# Calculated Young's modulus, elastic constant C13, longitudinal speed of sound and density of crystals that contain selenium

For 11 crystals that contain selenium, the Young's modulus, elastic constant C13, longitudinal speed of sound and density were calculated with LDA, using SIESTA 5.4.2. The values are collected below.

\begin{tabular}{lrrrrr}
\hline
crystal & structure & Young's modulus (GPa) & C13 (GPa) & longitudinal speed of sound (km/s) & density (g/cm³) \\
\hline
InAgSe2 & R-3m & 74 & 64.89 & 4.006 & 7.37 \\
NaCuSe & P4/nmm & 69 & 36.55 & 4.156 & 5.21 \\
MgZnSe2 & P-6m2 & 51 & 37.49 & 4.418 & 4.51 \\
MgZnSe2 & P3m1 & 49 & 40.89 & 4.418 & 4.28 \\
MgCdSe2 & P-4m2 & 41 & 48.06 & 4.027 & 4.59 \\
Cd2TeSe & R3m & 40 & 39.10 & 3.489 & 5.92 \\
ZnCdHgSe3 & P3m1 & 38 & 51.78 & 3.553 & 6.71 \\
MgSnSeC & R3m & 37 & 24.54 & 3.930 & 4.53 \\
MgCdHgSe3 & P3m1 & 37 & 41.84 & 3.549 & 5.85 \\
CdHgSeS & P3m1 & 33 & 50.88 & 3.415 & 6.73 \\
KNaSe & P4/nmm & 29 & 15.59 & 3.824 & 2.66 \\
\hline
\end{tabular}

Crystals with a higher Young's modulus mostly have a higher longitudinal speed of sound as well, though not in every case. InAgSe2 and MgZnSe2 (P3m1) go the other way. Although the Young's modulus of InAgSe2 is higher (74 GPa versus 49 GPa), its longitudinal speed of sound of 4.006 km/s is lower than the 4.418 km/s found for MgZnSe2 (P3m1). Taking only the 5 crystals that contain cadmium, the mean Young's modulus comes to 38 GPa, against 52 GPa for the remaining ones.